### Crystals of space group I4/mmm: mean nearest-neighbour distance, density of states near the Fermi level and formation energy

This table gives the mean nearest-neighbour distance, density of states near the Fermi level and formation energy of 13 crystals of space group I4/mmm. The values come from PBEsol calculations run in GPAW.

<table>
<tr><th>crystal</th><th>mean nearest-neighbour distance (Å)</th><th>DOS within 0.2 eV of the Fermi level (states/eV per atom)</th><th>formation energy (eV/atom)</th></tr>
<tr><td>CuPd3</td><td>2.683</td><td>1.3</td><td>−0.05</td></tr>
<tr><td>CoNi3</td><td>2.446</td><td>1.3</td><td>0.00</td></tr>
<tr><td>Cu2Rh</td><td>2.545</td><td>1.0</td><td>0.08</td></tr>
<tr><td>TiGe2</td><td>2.734</td><td>0.9</td><td>−0.36</td></tr>
<tr><td>ScNi2Ge2</td><td>2.441</td><td>0.8</td><td>−0.64</td></tr>
<tr><td>CsN2</td><td>1.778</td><td>0.6</td><td>−0.22</td></tr>
<tr><td>BaCu2As2</td><td>2.636</td><td>0.4</td><td>−0.53</td></tr>
<tr><td>LaNi2As2</td><td>2.522</td><td>0.4</td><td>−0.87</td></tr>
<tr><td>Zr3RuN4</td><td>2.202</td><td>0.4</td><td>−1.35</td></tr>
<tr><td>LuNi2GeB2</td><td>2.144</td><td>0.4</td><td>−0.14</td></tr>
<tr><td>CaAu3</td><td>2.997</td><td>0.4</td><td>−0.53</td></tr>
<tr><td>TiTa2C3</td><td>2.164</td><td>0.3</td><td>−0.80</td></tr>
<tr><td>Cu3Au5</td><td>2.767</td><td>0.3</td><td>−0.01</td></tr>
</table>

Knowing the mean nearest-neighbour distance of a crystal here gives no clear hint about its formation energy. CoNi3 and ScNi2Ge2 have nearly the same mean nearest-neighbour distance, at 2.446 Å and 2.441 Å. Their values of the formation energy differ clearly, at 0.00 eV/atom and −0.64 eV/atom.